**Point defects in crystals that contain aluminium and their calculated outward shift of the neighbours, maximum shift of a host atom, density of states near the Fermi level and defect formation energy**

Calculations with PBEsol in the unnamed code give the outward shift of the neighbours, maximum shift of a host atom, density of states near the Fermi level and defect formation energy for the 14 point defects in crystals that contain aluminium in the table below.

```
crystal      crystal structure                                                      defect  mean outward shift of neighbours (Å)  max. shift of a host atom (Å)  DOS within 0.4 eV of the Fermi level (states/eV per atom)  defect formation energy (eV)
Ti6Al5Ga                  C2/m           Ga-on-Al antisite (site 1 of 3), cell of 36 atoms                                −0.007                           0.03                                                       0.84                        −0.229
Al6CoRh2Ru3               Cmmm                 Al vacancy (14-fold site), cell of 35 atoms                                −0.026                           0.09                                                       0.63                         4.289
Al2CoNi                   P2_1                         Al-on-Ni antisite, cell of 32 atoms                                 0.034                           0.14                                                       0.62                         0.665
Al4CoIr2                  R-3m          Ir-on-Al antisite (13-fold site), cell of 28 atoms                                 0.007                           0.10                                                       0.59                         2.331
AlW2N                 P6_3/mmc                                Al vacancy, cell of 31 atoms                                 0.000                           0.03                                                       0.54                         1.887
Al3In                   I4/mmm                  Al vacancy (site 1 of 2), cell of 35 atoms                                −0.028                           0.22                                                       0.44                         0.391
Al3Rh2Ru                P4/mmm          Ru-on-Al antisite (14-fold site), cell of 24 atoms                                 0.010                           0.07                                                       0.44                         3.060
Al10Co3PtRh                 Pm  Co vacancy (next to 8 Al, 1 Co and 1 Rh), cell of 29 atoms                                −0.004                           0.08                                                       0.43                         1.938
AlNiCu2                  F-43m        Cu vacancy (next to 4 Al and 4 Cu), cell of 31 atoms                                −0.152                           0.24                                                       0.41                         0.568
Al5NiCu                    R3m                         Ni-on-Cu antisite, cell of 28 atoms                                −0.022                           0.05                                                       0.40                        −0.576
ZrAl3                   I4/mmm                         Al-on-Zr antisite, cell of 40 atoms                                −0.023                           0.07                                                       0.32                         0.824
CaAl8Au4Si                P4mm           Au-on-Al antisite (site 1 of 4), cell of 28 atoms                                 0.077                           0.10                                                       0.29                        −0.225
TiTa4Al18W                Cmmm        Al vacancy (next to 8 Al and 4 Ta), cell of 47 atoms                                −0.059                           0.14                                                       0.28                         2.438
ThAl4C4                   I4/m                         Th-on-Al antisite, cell of 27 atoms                                 0.196                           0.32                                                       0.12                         2.157
```

For these crystals, the outward shift of the neighbours does not rise or fall in any regular way with the defect formation energy. We consider neutral defects only, with energies for atoms exchanged with the pure elements.